Below are 8 crystals of two elements, each with its volume per atom and density as calculated with PBE in VASP 6.6.1.

| crystal | structure | volume per atom (Å³) | density (g/cm³) |
|---|---|---|---|
| MnCo2 | CdI2 type | 10.374 | 9.22 |
| TiO | P-62m | 10.476 | 5.06 |
| LiB | P6_3/mmc | 10.834 | 1.36 |
| Al4W | Cm | 16.189 | 5.99 |
| Al3Pd2 | P-3m1 | 16.257 | 6.00 |
| LaIr2 | cubic Laves | 19.309 | 15.00 |
| MgAl | Imma | 19.382 | 2.20 |
| In2Sn | antifluorite | 31.962 | 6.03 |

The volume per atom ranges from 10.374 Å³ for MnCo2 to 31.962 Å³ for In2Sn. We find no clear link between the density and the volume per atom in this set. Mean atomic mass in u, divided by volume per atom in Å³ and multiplied by 1.6605, gives the density in g/cm³.

The densities from PBE tend to be slightly low because the method usually gives slightly larger volumes than measured.